We calculated the volume per atom and density of 19 crystals of three elements with PBEsol, using Quantum ESPRESSO 7.5, and collected the results in the table below. Unlike the other columns, the mean atomic mass needs no calculation. The formula gives it.

```json
[
  {"crystal": "Sc3AlN4 (Cmmm)", "mean atomic mass (u)": 27.23, "volume per atom (Å³)": 10.5, "density (g/cm³)": 4.310},
  {"crystal": "TiCrO3 (R3c)", "mean atomic mass (u)": 29.57, "volume per atom (Å³)": 9.7, "density (g/cm³)": 5.064},
  {"crystal": "ZrTi3O8 (Pmmm)", "mean atomic mass (u)": 30.23, "volume per atom (Å³)": 11.0, "density (g/cm³)": 4.582},
  {"crystal": "MnZnO3 (I4/mcm)", "mean atomic mass (u)": 33.66, "volume per atom (Å³)": 9.4, "density (g/cm³)": 5.944},
  {"crystal": "YScN2 (I4_1/amd)", "mean atomic mass (u)": 40.47, "volume per atom (Å³)": 12.8, "density (g/cm³)": 5.261},
  {"crystal": "MgCdO2 (Pm)", "mean atomic mass (u)": 42.18, "volume per atom (Å³)": 14.0, "density (g/cm³)": 5.011},
  {"crystal": "ZrTi3Si4 (Pmmm)", "mean atomic mass (u)": 43.40, "volume per atom (Å³)": 15.0, "density (g/cm³)": 4.812},
  {"crystal": "NaCu7O4 (C2/m)", "mean atomic mass (u)": 44.32, "volume per atom (Å³)": 13.3, "density (g/cm³)": 5.530},
  {"crystal": "AgTcO4 (I4_1/a)", "mean atomic mass (u)": 44.81, "volume per atom (Å³)": 13.1, "density (g/cm³)": 5.707},
  {"crystal": "TiCu4S4 (I-42m)", "mean atomic mass (u)": 47.81, "volume per atom (Å³)": 16.6, "density (g/cm³)": 4.778},
  {"crystal": "Cu3BrCl2 (I4/mmm)", "mean atomic mass (u)": 56.91, "volume per atom (Å³)": 16.5, "density (g/cm³)": 5.734},
  {"crystal": "Al3InAs4 (P-43m)", "mean atomic mass (u)": 61.93, "volume per atom (Å³)": 24.1, "density (g/cm³)": 4.270},
  {"crystal": "ScZrCu2 (P4/mmm)", "mean atomic mass (u)": 65.82, "volume per atom (Å³)": 16.6, "density (g/cm³)": 6.590},
  {"crystal": "Al3GaSb4 (Cm)", "mean atomic mass (u)": 79.71, "volume per atom (Å³)": 28.9, "density (g/cm³)": 4.574},
  {"crystal": "CoIr3Si4 (Pm)", "mean atomic mass (u)": 93.49, "volume per atom (Å³)": 13.3, "density (g/cm³)": 11.678},
  {"crystal": "LiAg5Sn2 (Pm)", "mean atomic mass (u)": 97.96, "volume per atom (Å³)": 17.7, "density (g/cm³)": 9.206},
  {"crystal": "Hf4AlGa3 (Pmmm)", "mean atomic mass (u)": 118.76, "volume per atom (Å³)": 17.9, "density (g/cm³)": 11.045},
  {"crystal": "La6AlSn (P4/mmm)", "mean atomic mass (u)": 122.39, "volume per atom (Å³)": 29.7, "density (g/cm³)": 6.848},
  {"crystal": "Hg8Se3S5 (P3m1)", "mean atomic mass (u)": 125.12, "volume per atom (Å³)": 26.7, "density (g/cm³)": 7.775}
]
```

The range of volume per atom runs from 9.4 Å³ for MnZnO3 up to 29.7 Å³ for La6AlSn. There is a clear tendency here. Where the volume per atom is larger, the mean atomic mass is usually higher too. TiCu4S4 and CoIr3Si4 run the other way. The volume per atom of TiCu4S4, at 16.6 Å³, is larger than the 13.3 Å³ of CoIr3Si4, yet the mean atomic mass of TiCu4S4 is lower, at 47.81 u against 93.49 u. Crystals that contain aluminium (5 of them) average 22.2 Å³ in volume per atom, against 14.7 Å³ for the remainder. AgTcO4 and CoIr3Si4 are almost level in volume per atom, at 13.1 Å³ and 13.3 Å³. In mean atomic mass they are well apart, at 44.81 u and 93.49 u.